This table collects calculated surface energy and mean nearest-neighbour distance for 9 films with (100) faces. All values come from PET-OMAD-S calculations carried out in UPET.

| crystal | crystal structure | film | surface energy (J/m²) | mean nearest-neighbour distance (Å) |
|---|---|---|---|---|
| InBi(100) | P4/nmm | 12.2 Å | 0.43 | 3.173 |
| AlCu(100) | C2/m | 10.9 Å | 1.67 | 2.439 |
| CdSb2(100) | Pna2_1 | 5.7 Å | 0.25 | 2.768 |
| VWC(100) | Pmn2_1 | 5.9 Å | 3.63 | 1.991 |
| ZrHfO4(100) | P2_1 | 5.0 Å | 1.66 | 1.992 |
| NbWSi4(100) | C2/m | 12.0 Å | 2.14 | 2.584 |
| Ta4NbC5(100) | C2/m | 18.3 Å | 3.68 | 2.149 |
| Sn(100) | I4_1/amd | 11.9 Å | 0.45 | 2.952 |
| LaPd2Sb2(100) | P4/nmm | 4.7 Å | 0.67 | 2.692 |

The surface energy ranges from 0.25 J/m² for CdSb2(100) to 3.68 J/m² for Ta4NbC5(100). Crystals with a larger mean nearest-neighbour distance tend to have a lower surface energy, although the relation is not strict.

One exception is NbWSi4(100): its mean nearest-neighbour distance of 2.584 Å is larger than the 1.992 Å of ZrHfO4(100), but its surface energy, 2.14 J/m², is higher than that of ZrHfO4(100), 1.66 J/m². VWC(100) and ZrHfO4(100) have almost the same mean nearest-neighbour distance (1.991 Å and 1.992 Å), but their surface energies differ clearly: 3.63 J/m² against 1.66 J/m².